Here we collect 8 crystals of space group R3m. For each one the table gives the effective hole mass, effective electron mass and volume per atom, calculated with PBE using VASP 6.6.1.

\begin{tabular}{lrrr}
\hline
crystal & hole mass (mₑ) & electron mass (mₑ) & volume per atom (Å³) \\
\hline
Ga3In2P5 & 0.16 & 0.070 & 23.068 \\
Al5Ga2As5P2 & 0.22 & 0.094 & 22.793 \\
Al3Ga2As2P3 & 0.23 & 0.123 & 21.930 \\
ZrSi2GeO8 & 1.88 & 0.652 & 21.354 \\
Al8AsP7 & 0.41 & 0.332 & 21.176 \\
Si6Ge & 0.22 & 0.291 & 20.842 \\
Si13Ge & 0.22 & 0.270 & 20.640 \\
Y2ScInN4 & 0.44 & 0.386 & 13.496 \\
\hline
\end{tabular}

Among these crystals, Ga3In2P5 has the largest volume per atom (23.068 Å³) and Y2ScInN4 the smallest (13.496 Å³). If you compare pairs of crystals, the one with the larger effective electron mass mostly has the smaller volume per atom. Not every pair follows this. For ZrSi2GeO8 the effective electron mass is 0.652 mₑ and the volume per atom is 21.354 Å³. For Si13Ge they are 0.270 mₑ and 20.640 Å³. So the larger effective electron mass here comes with the larger volume per atom.